For 19 gallium vacancies, the table gives the outward shift of the neighbours, maximum gap near the Fermi level and maximum shift of a host atom as calculated with r2SCAN in VASP 6.6.1.

| crystal | crystal structure | defect | mean outward shift of neighbours (Å) | max. gap near the Fermi level (eV) | max. shift of a host atom (Å) |
|---|---|---|---|---|---|
| Ga7Te10 | R32 | Ga vacancy (site 3 of 3), cell of 33 atoms | -0.117 | 1.207 | 1.260 |
| Ga2Se3 | Cc | Ga vacancy (site 2 of 2), cell of 29 atoms | -0.297 | 1.238 | 1.028 |
| SrGa2Se4 | Cccm | Ga vacancy, cell of 27 atoms | -0.170 | 1.544 | 0.836 |
| GaInN2 | R3m | Ga vacancy, cell of 27 atoms | 0.318 | 0.532 | 0.429 |
| AlGa4Sb5 | Imm2 | Ga vacancy (site 1 of 2), cell of 29 atoms | -0.312 | 0.458 | 0.355 |
| ScGa2InO6 | R3 | Ga vacancy (site 2 of 2), cell of 39 atoms | 0.207 | 2.808 | 0.313 |
| GaInAsP | Pm | Ga vacancy (site 3 of 3), cell of 23 atoms | -0.101 | 0.687 | 0.302 |
| Ga2InAs3 | Cm | Ga vacancy (site 1 of 4), cell of 23 atoms | -0.183 | 0.285 | 0.294 |
| Al2GaSb3 | P3m1 | Ga vacancy (site 2 of 2), cell of 35 atoms | -0.264 | 0.329 | 0.269 |
| Al3GaO6 | R3 | Ga vacancy, cell of 39 atoms | 0.130 | 4.812 | 0.267 |
| ScAl2Ga3N6 | Cm | Ga vacancy (site 3 of 3), cell of 35 atoms | 0.180 | 1.626 | 0.249 |
| GaAlSb2 | Pm | Ga vacancy (site 2 of 3), cell of 23 atoms | -0.180 | 0.615 | 0.246 |
| AlGa5Sb6 | C222 | Ga vacancy (site 3 of 3), cell of 23 atoms | -0.208 | 0.389 | 0.226 |
| GaInAs2 | P-4m2 | Ga vacancy, cell of 31 atoms | -0.178 | 0.435 | 0.211 |
| Ga2O3 | Ia-3 | Ga vacancy (site 1 of 2), cell of 39 atoms | 0.126 | 2.308 | 0.200 |
| AlGa2As3 | Cmc2_1 | Ga vacancy (site 1 of 2), cell of 23 atoms | -0.104 | 1.072 | 0.175 |
| AlGa4As5 | R3m | Ga vacancy (site 4 of 4), cell of 39 atoms | -0.134 | 0.837 | 0.154 |
| GaAlAs2 | Cm | Ga vacancy (site 2 of 3), cell of 35 atoms | -0.114 | 1.068 | 0.138 |
| AlGa4AsP4 | Cm | Ga vacancy (site 3 of 4), cell of 29 atoms | -0.079 | 1.736 | 0.123 |

The maximum shift of a host atom does not follow the outward shift of the neighbours in any evident way in this table. In the table, the Ga vacancy in Ga7Te10 has the largest maximum shift of a host atom, at 1.260 Å, and the Ga vacancy in AlGa4AsP4 has the smallest maximum shift of a host atom, at 0.123 Å.